**Crystals of space group P6_3/mmc: elastic constant C44, effective hole mass and Debye temperature**

In the following table, 8 crystals of space group P6_3/mmc are compared by their elastic constant C44, effective hole mass and Debye temperature. These values come from calculations with PBE in VASP. The mean atomic mass does not come from the calculations, since it is fixed by the chemical formula.

| crystal | C44 (GPa) | hole mass (mₑ) | mean atomic mass (u) | elastic Debye temperature (K) |
|---|---|---|---|---|
| GaInO3 | 87 | 1.601 | 47 | 488.7 |
| GaBiO3 | 85 | 1.314 | 65 | 332.2 |
| Si | 49 | 0.282 | 28 | 626.7 |
| Zn2In2O5 | 42 | 2.465 | 49 | 377.1 |
| LiGaC | 24 | 0.329 | 30 | 466.5 |
| AlAuS2 | 14 | 0.640 | 72 | 280.7 |
| CsLiS | 14 | 0.943 | 57 | 235.6 |
| AlAuSe2 | 9 | 0.515 | 95 | 212.1 |

- When the crystals are compared, those with a higher elastic constant C44 usually also show a higher Debye temperature, though there may be exceptions.
- GaBiO3 departs from this tendency: its elastic constant C44 is higher than that of LiGaC (85 GPa against 24 GPa), yet its Debye temperature is lower (332.2 K against 466.5 K).
- Looking at the elastic constant C44, the two ends of the range are GaInO3 with 87 GPa and AlAuSe2 with 9 GPa.